Calculated density, Young's modulus and volume per atom of crystals of three elements

Below are 10 crystals of three elements. For each, density, Young's modulus and volume per atom were calculated with SevenNet-0+D3(BJ), using SevenNet.

| crystal | density (g/cm³) | Young's modulus (GPa) | volume per atom (Å³) |
|---|---|---|---|
| MgGeBr6 (R3) | 4.07 | 15.0 | 29.4 |
| Bi5SbSe6 (P3m1) | 7.83 | 34.2 | 29.0 |
| Ga4BiSb3 (P-4m2) | 6.00 | 40.9 | 29.5 |
| ZrHfSe4 (I-4m2) | 6.44 | 59.0 | 25.2 |
| Al3Ga4As7 (P1) | 4.59 | 78.1 | 22.8 |
| LiBiO3 (R-3c) | 7.11 | 132.5 | 12.3 |
| HfCdO3 (R3c) | 8.75 | 184.4 | 12.9 |
| Ga5In2N7 (I-4m2) | 6.36 | 187.7 | 12.6 |
| Y3NbO7 (Cmcm) | 5.40 | 190.5 | 13.2 |
| GeSnO4 (Pmmm) | 6.39 | 245.4 | 11.1 |

The Young's modulus is highest for GeSnO4 (245.4 GPa) and lowest for MgGeBr6 (15.0 GPa). A higher Young's modulus mostly goes with a smaller volume per atom.

Y3NbO7 and LiBiO3 break the trend. The Young's modulus is higher for Y3NbO7 (190.5 GPa) than for LiBiO3 (132.5 GPa). The volume per atom is larger for Y3NbO7 (13.2 Å³) than for LiBiO3 (12.3 Å³). The crystals that contain oxygen number 4. Their Young's modulus is 188.2 GPa on average, against 69.1 GPa for the others.